What you see in the table are the formation energy, density and volume per atom of 12 crystals of space group Pmm2 that contain nitrogen, calculated with PET-OMAD-S using UPET.

| crystal | formation energy (eV/atom) | density (g/cm³) | volume per atom (Å³) |
|---|---|---|---|
| Ta3VW2N6 | -1.0492 | 14.3 | 10.136 |
| HfTi2Ta2NbN6 | -1.5577 | 10.9 | 10.292 |
| HfTi2Nb3N6 | -1.5771 | 8.5 | 10.311 |
| TiRuMo2CN | -0.3868 | 8.7 | 11.702 |
| Y2AlGaN4 | -1.1673 | 5.1 | 13.488 |
| Al2In2PN3 | -0.4946 | 5.0 | 14.833 |
| AlGaPN | -0.5327 | 3.9 | 15.066 |
| AlGa3SbN3 | -0.3662 | 5.4 | 15.441 |
| Al4SbAs2N | -0.3337 | 4.1 | 20.070 |
| Ga4SbAs2N | -0.0949 | 5.7 | 20.542 |
| In4SbAs2N | 0.0371 | 6.0 | 25.798 |
| AlIn3Sb3N | 0.1163 | 5.7 | 27.341 |

As a rough pattern, crystals with a larger volume per atom also tend to have a higher formation energy, though not every pair follows it. Not every pair fits. For HfTi2Nb3N6 the volume per atom is 10.311 Å³ and for Ta3VW2N6 it is 10.136 Å³, so HfTi2Nb3N6 is ahead there. Its formation energy, however, is lower: -1.5771 eV/atom for HfTi2Nb3N6, -1.0492 eV/atom for Ta3VW2N6. AlGaPN and TiRuMo2CN break the pattern too. AlGaPN has the larger volume per atom of the two (15.066 Å³ against 11.702 Å³), but its formation energy of -0.5327 eV/atom is lower than the -0.3868 eV/atom of TiRuMo2CN. The volume per atom spans from 10.136 Å³ for Ta3VW2N6 up to 27.341 Å³ for AlIn3Sb3N. For the 5 crystals that contain antimony, the volume per atom averages 21.838 Å³, compared with 12.261 Å³ for the remaining ones.